# Comparing crystals that contain tungsten by minimum direct gaps

Using PBEsol in VASP, we calculated the minimum direct gaps of 8 crystals that contain tungsten, and the results are collected in the table below. The mean atomic mass needs no calculation of this kind, as it follows from the formula alone.

```
crystal   structure  mean atomic mass (u)  minimum direct gap (eV)
SrWSe4       I4_1/a                 97.89                     0.63
Li2WSnS6         R3                 50.88                     0.57
WMoO6          Cmm2                 46.97                     1.04
RbNbWO6        Imma                 50.91                     3.02
Ag6WGeS8         Pm                 72.51                     1.11
Rb2WO4         C2/m                 59.82                     4.73
W3MoO12        Pmmm                 52.47                     0.35
WSnO5            Cc                 54.65                     1.57
```

As far as this table goes, the minimum direct gap and the mean atomic mass seem to be unrelated. The 5 crystals that contain oxygen have a mean minimum direct gap of 2.14 eV, against 0.77 eV for the rest. For minimum direct gap, Rb2WO4 sits at the upper end of the table with 4.73 eV and W3MoO12 at the lower end with 0.35 eV.